Crystals of space group P-6m2 that contain phosphorus: lattice parameter a and formation energy

Listed: lattice parameter a and formation energy of 10 crystals of space group P-6m2 that contain phosphorus, computed with rVV10 in the unnamed plane-wave code. The mean atomic mass column is fixed by composition and is not a result of the calculations.

| crystal | mean atomic mass (u) | a (Å) | formation energy (eV/atom) |
|---|---|---|---|
| ScPbPCl2 | 71 | 4.254 | -0.85 |
| ScPbPBr2 | 89 | 4.283 | -0.79 |
| AlBPN | 21 | 3.176 | -0.54 |
| GaBPN | 31 | 3.225 | -0.10 |
| B2PN | 17 | 2.931 | 0.10 |
| AlBP2 | 25 | 3.653 | 0.35 |
| InBPN | 43 | 3.444 | 0.37 |
| GaBP2 | 36 | 3.636 | 0.43 |
| Al2B2PN3 | 19 | 3.226 | 0.93 |
| InBP2 | 47 | 3.918 | 0.95 |

A higher mean atomic mass mostly goes with a larger lattice parameter a here. Against this trend, the lattice parameter a of InBPN (3.444 Å) is smaller than that of AlBP2 (3.653 Å), even though the mean atomic mass of InBPN (43 u) is higher than that of AlBP2 (25 u). The 5 crystals that contain nitrogen have a mean lattice parameter a of 3.200 Å, the others a mean of 3.949 Å. For the series AlBPN 3.176 Å, GaBPN 3.225 Å, InBPN 3.444 Å, one element is replaced by the next heavier member of its group each time. The lattice parameter a rises at every step.